# Computed density of states near the Fermi level and distance to the site's neighbours for a set of point defects in crystals that contain hafnium

For each of 18 point defects in crystals that contain hafnium, the density of states near the Fermi level and distance to the site's neighbours were calculated using PBE as implemented in Quantum ESPRESSO, and the results are collected in the following table.

```
crystal     crystal structure                                                              defect  DOS within 0.4 eV of the Fermi level (states/eV per atom)  mean distance to neighbours (Å)
Hf2TiNb3N6               P3m1                                                             16.7% O                                                      0.376                           2.3063
ZrHfC2                 P4/mmm                                           N-doped, cell of 32 atoms                                                      0.153                           2.3399
HfNi2Si2               I4/mmm                     25% Ga, −1.6% biaxial strain in the (001) plane                                                      0.626                           2.3430
Hf3NbN4                 Pm-3m                                                            8.33% Zr                                                      0.391                           2.2949
ZrHfN2                   P3m1                                                              25% Ta                                                      0.266                           2.2383
HfAl3                  I4/mmm                                                              25% Zr                                                      0.299                           2.9090
ZrHfTi2Si8                 Cm                                          Ta-doped, cell of 24 atoms                                                      0.323                           2.7104
HfTiSi2                Pmc2_1                                                              25% Zr                                                      0.355                           2.7594
Hf2Ti3N5                 R-3m                                                             6.67% C                                                      0.385                           2.2345
ZrHfAs2                 P-6m2                                          Sb-doped, cell of 32 atoms                                                      0.334                           2.9201
Hf2InC               P6_3/mmc                    25% Sn, +1.5% biaxial strain in the (0001) plane                                                      0.279                           3.2314
HfFe2             cubic Laves                                          Mn-doped, cell of 24 atoms                                                      0.773                           2.4804
Hf3Nb3C5                   Cm                                                               20% B                                                      0.343                           2.3053
HfTiNbC3                 P3m1                                                              25% Zr                                                      0.265                           2.3026
HfC                    I4/mmm  P-doped, −0.8% biaxial strain in the (001) plane, cell of 32 atoms                                                      0.151                           2.4396
HfTi2N3                  Immm                                                             6.67% C                                                      0.407                           2.1641
HfTiSi4                  P2/c                                          Nb-doped, cell of 24 atoms                                                      0.292                           2.7381
HfIrSi2                Pmn2_1                                          As-doped, cell of 32 atoms                                                      0.402                           2.7198
```

The data do not reveal any clear connection between the distance to the site's neighbours and the density of states near the Fermi level. The values of distance to the site's neighbours span the interval between 2.1641 Å, for HfTi2N3 with 6.67% C, and 3.2314 Å, for Hf2InC with 25% Sn. The 5 crystals that contain nitrogen have a mean distance to the site's neighbours of 2.2476 Å, compared with 2.6307 Å for the remainder.